### Calculated lattice parameter a and maximum zone-centre phonon frequency without LO shift for crystals of space group Pm that contain oxygen

For 8 crystals of space group Pm that contain oxygen, lattice parameter a and maximum zone-centre phonon frequency without LO shift were calculated with PET-OMat-S+D3(BJ) using UPET. The results are given below. Unlike the other quantities, the mean atomic mass requires no calculation of the crystal. It is fixed by the formula.

```
crystal,a (Å),mean atomic mass (u),"max. phonon at Γ, no LO shift (cm⁻¹)"
NbVO5,3.787,32.0,822.7
TaNb2VO10,3.981,41.3,973.5
TaNbP2O10,4.857,35.4,1053.8
TaNbV2O10,3.793,38.3,941.3
TaNbSb2O10,3.879,48.4,954.7
CrMoSO5,4.238,32.5,979.5
HfMoO5,3.893,50.6,820.2
TaNbAs2O10,3.767,41.7,860.4
```

The data show a tendency for a higher maximum zone-centre phonon frequency without LO shift to go with a larger lattice parameter a. Compare TaNbV2O10 (maximum zone-centre phonon frequency without LO shift 941.3 cm⁻¹, lattice parameter a 3.793 Å) with HfMoO5 (maximum zone-centre phonon frequency without LO shift 820.2 cm⁻¹, lattice parameter a 3.893 Å). Here the crystal with the higher maximum zone-centre phonon frequency without LO shift has the smaller lattice parameter a.